Below you will find density of states near the Fermi level, defect formation energy and maximum shift of a host atom of 8 point defects in crystals that contain nickel. The numbers come from r2SCAN calculations run in VASP 6.6.1.

```
crystal   crystal structure                                                             defect  DOS within 0.4 eV of the Fermi level (states/eV per atom)  defect formation energy (eV)  max. shift of a host atom (Å)
CoNi3Si8               Pmmm                         Ni vacancy (site 1 of 2), cell of 23 atoms                                                      0.213                           2.8                          0.141
CoNiSi4              P4/mmm                                       Ni vacancy, cell of 23 atoms                                                      0.217                           2.9                          0.053
NiSi2              fluorite                                       Ni vacancy, cell of 23 atoms                                                      0.251                           1.5                          0.150
Al5Ni4Cu               P4/m                                Al-on-Ni antisite, cell of 30 atoms                                                      0.269                           1.8                          0.126
Ni3PtSi4                 R3  Pt-on-Si antisite (next to 6 Ni, 1 Pt and 6 Si), cell of 32 atoms                                                      0.287                          -2.2                          0.262
AlNiCu                 I4mm                                   N interstitial, cell of 28 atoms                                                      0.373                           1.1                          0.466
HfAlNi                P-62m                         Ni vacancy (6-fold site), cell of 26 atoms                                                      0.467                           1.7                          0.260
HfNi4As2           P4_2/mnm                                Hf-on-Ni antisite, cell of 28 atoms                                                      0.599                           0.3                          0.229
```

In most cases a larger maximum shift of a host atom goes along with a lower defect formation energy. The Ni vacancy in CoNi3Si8 and the Al-on-Ni antisite in Al5Ni4Cu are a case where it does not hold. The Ni vacancy in CoNi3Si8 has 0.141 Å for maximum shift of a host atom and the Al-on-Ni antisite in Al5Ni4Cu has 0.126 Å, yet the defect formation energy of the Ni vacancy in CoNi3Si8 is higher, at 2.8 eV against 1.8 eV. Of all the crystals listed, the N interstitial in AlNiCu has the largest maximum shift of a host atom (0.466 Å) and the Ni vacancy in CoNiSi4 the smallest (0.053 Å). We treat the defects as neutral and take the pure elements as the source and sink for exchanged atoms.